### Results for crystals of two elements: volume per atom, density and formation energy

The table below lists the volume per atom, density and formation energy of 7 crystals of two elements, calculated with MACE-MPA-0 in MACE. The column with the mean atomic mass was not calculated in the simulations but taken from the formula of each crystal.

| crystal | structure | volume per atom (Å³) | mean atomic mass (u) | density (g/cm³) | formation energy (eV/atom) |
|---|---|---|---|---|---|
| NbAu3 | Fm-3m | 17.965 | 171 | 15.801 | 0.00 |
| RhIr | R-3m | 14.236 | 148 | 17.211 | −0.01 |
| GeTe | Pnma | 28.019 | 100 | 5.933 | −0.11 |
| Li3Si2 | P4/mbm | 15.365 | 15 | 1.664 | −0.14 |
| CoSb2 | P2_1/c | 20.519 | 101 | 8.159 | −0.18 |
| SiC | P3m1 | 10.569 | 20 | 3.150 | −0.28 |
| La2O3 | R-3c | 17.841 | 65 | 6.065 | −3.56 |

On the whole, the mean atomic mass rises with the formation energy: where the formation energy is higher, the mean atomic mass is mostly higher too. Not every pair fits. Take Li3Si2 (formation energy −0.14 eV/atom, mean atomic mass 15 u) and La2O3 (formation energy −3.56 eV/atom, mean atomic mass 65 u): Li3Si2 has the higher formation energy, yet its mean atomic mass is lower. The highest formation energy in the table belongs to NbAu3 and the lowest formation energy to La2O3.